## Table of formation energy and mean nearest-neighbour distance for crystals of the CsCl type

Listed below are 6 crystals of the CsCl type together with their formation energy and mean nearest-neighbour distance, as obtained from calculations with WC in GPAW. No calculation is involved in the mean atomic mass, which is fixed by the chemical formula.

| crystal | formation energy (eV/atom) | mean nearest-neighbour distance (Å) | mean atomic mass (u) |
|---|---|---|---|
| AlCo | -0.62 | 2.453 | 42.96 |
| ZnCu | -0.10 | 2.526 | 64.46 |
| TiCo | -0.42 | 2.552 | 53.40 |
| HfCu | -0.10 | 2.775 | 121.02 |
| CoPb | 0.55 | 2.812 | 133.07 |
| AuSn | -0.08 | 3.026 | 157.84 |

Among the entries, AuSn has the largest mean nearest-neighbour distance, at 3.026 Å, and AlCo has the smallest mean nearest-neighbour distance, at 2.453 Å. The data suggest that mean nearest-neighbour distance and mean atomic mass are linked, in the sense that a higher mean atomic mass is mostly found together with a larger mean nearest-neighbour distance. Against this tendency, TiCo has a larger mean nearest-neighbour distance than ZnCu (2.552 Å and 2.526 Å) but a lower mean atomic mass (53.40 u and 64.46 u).